# Density of states near the Fermi level, outward shift of the neighbours and maximum shift of a host atom across a set of point defects in crystals that contain lead

The table below lists the density of states near the Fermi level, outward shift of the neighbours and maximum shift of a host atom of 8 point defects in crystals that contain lead, all calculated with PBE in CP2K 2026.2.

| crystal | crystal structure | defect | DOS within 0.4 eV of the Fermi level (states/eV per atom) | mean outward shift of neighbours (Å) | max. shift of a host atom (Å) |
|---|---|---|---|---|---|
| Li4Mg2SnPb | R-3m | Li-on-Sn antisite, cell of 32 atoms | 0.282 | 0.05 | 0.049 |
| Li3Pb | Fm-3m | Pb vacancy, cell of 31 atoms | 0.331 | 0.03 | 0.210 |
| Pd2PbAs2 | P4/nmm | Pb vacancy, cell of 29 atoms | 0.492 | −0.02 | 0.086 |
| LaAl2Pb2 | P-3m1 | Al vacancy, cell of 29 atoms | 0.457 | −0.03 | 0.462 |
| YPbPSe | P4/mmm | P-on-Se antisite, cell of 32 atoms | 0.148 | −0.11 | 0.111 |
| Ge11Pb | P3m1 | Ge vacancy (site 5 of 11), cell of 47 atoms | 0.171 | −0.22 | 0.491 |
| Si4Ge6SnPb | Pm | Ge vacancy (site 6 of 6), cell of 23 atoms | 0.239 | −0.29 | 0.605 |
| SiGe2Pb | P3m1 | Si vacancy, cell of 35 atoms | 0.220 | −0.37 | 0.404 |

The outward shift of the neighbours is largest for the Li-on-Sn antisite in Li4Mg2SnPb, at 0.05 Å, and smallest for the Si vacancy in SiGe2Pb, at −0.37 Å. Crystals with a larger outward shift of the neighbours mostly have a smaller maximum shift of a host atom, although this is a tendency rather than a strict rule. Compare the Ge vacancy in Ge11Pb with the Si vacancy in SiGe2Pb. Although the Ge vacancy in Ge11Pb has the larger outward shift of the neighbours of the two (−0.22 Å against −0.37 Å), its maximum shift of a host atom of 0.491 Å is larger than the 0.404 Å of the Si vacancy in SiGe2Pb. Averaged over the 3 crystals that contain germanium, the outward shift of the neighbours is −0.29 Å. For the remaining crystals the average is −0.02 Å.